## Values of maximum atomic spin moment and density of states near the Fermi level for point defects in crystals that contain oxygen

Listed below are 7 point defects in crystals that contain oxygen with their maximum atomic spin moment and density of states near the Fermi level. All values were computed with WC using SIESTA. All calculations use structures previously relaxed with PBEsol.

```
crystal	crystal structure	defect	max. spin moment of an atom (μB)	DOS within 0.4 eV of the Fermi level (states/eV per atom)
Ba2NbFeO6	P4/mmm	12.5% La	3.44	0.228
Mg2ZnCuO4	P-6m2	Zn vacancy, cell of 31 atoms	0.47	0.246
NiAg2O2	R-3m	12.5% N	0.64	0.399
NbVO4	P2_1/c	O vacancy (next to 2 Nb and 1 V), cell of 35 atoms	1.77	0.439
VO2	P4_2/mnm	Ta-doped, +1.6% biaxial strain in the (001) plane, cell of 24 atoms	1.22	0.440
MgFe4GeO8	F-43m	O vacancy (next to 1 Ge), cell of 27 atoms	3.88	0.459
CsGaRe2O6	P4/mmm	16.7% N	0.33	0.470
```

No clear relation between density of states near the Fermi level and maximum atomic spin moment appears in this table. Of the crystals listed, CsGaRe2O6 with 16.7% N has the highest density of states near the Fermi level (0.470 states/eV per atom) and Ba2NbFeO6 with 12.5% La the lowest (0.228 states/eV per atom).